## Calculated formation energy, volume per atom and density for crystals that contain molybdenum

For 16 crystals that contain molybdenum, I give the formation energy, volume per atom and density below. These are calculated values, obtained with PBE as implemented in VASP. The mean atomic mass is not a calculated result. It follows directly from the formula.

| crystal | formation energy (eV/atom) | mean atomic mass (u) | volume per atom (Å³) | density (g/cm³) |
|---|---|---|---|---|
| Ta3Mo4 (C2/m) | -0.17 | 132 | 16.7 | 13.14 |
| IrMo3 (Pm-3n) | -0.10 | 120 | 15.5 | 12.82 |
| PdMoGe (P4/nmm) | -0.10 | 92 | 16.2 | 9.41 |
| Ga5Mo2 (P4/mbm) | -0.10 | 77 | 16.3 | 7.87 |
| TaNbMo2P4 (Pmm2) | -0.82 | 74 | 15.2 | 8.03 |
| Mo5Si3 (I4/mcm) | -0.27 | 71 | 14.6 | 8.02 |
| TaMo2CN2 (Amm2) | -0.58 | 69 | 10.5 | 10.85 |
| Mo2N (P6_3/mmc) | -0.30 | 69 | 12.2 | 9.38 |
| HfMo5CN5 (P3m1) | -0.50 | 62 | 10.4 | 9.80 |
| Ti3Co2Mo (Fmm2) | -0.23 | 60 | 14.4 | 6.88 |
| NbMo3N4 (P-6m2) | -0.57 | 55 | 10.3 | 8.82 |
| Nb7MoN8 (Pmm2) | -1.03 | 54 | 10.6 | 8.37 |
| Ti2WMoSi8 (C222) | -0.46 | 50 | 13.9 | 5.99 |
| ReMo2TeO12 (I4mm) | -1.51 | 44 | 14.0 | 5.17 |
| Ca3HfMoO7 (I4mm) | -2.79 | 42 | 13.6 | 5.16 |
| VMoB2 (I4_1md) | -0.70 | 42 | 9.8 | 7.17 |

Of all entries, Ta3Mo4 shows the largest volume per atom, 16.7 Å³. At the other end is VMoB2, with 9.8 Å³. Where the volume per atom is larger, the mean atomic mass is usually higher too. I note an exception in ReMo2TeO12 and TaMo2CN2. The volume per atom is 14.0 Å³ for ReMo2TeO12 and 10.5 Å³ for TaMo2CN2, and the mean atomic mass is 44 u and 69 u, so the mean atomic mass of ReMo2TeO12 is lower. Averaged over the 5 crystals that contain nitrogen, the volume per atom is 10.8 Å³, against 14.6 Å³ for the rest.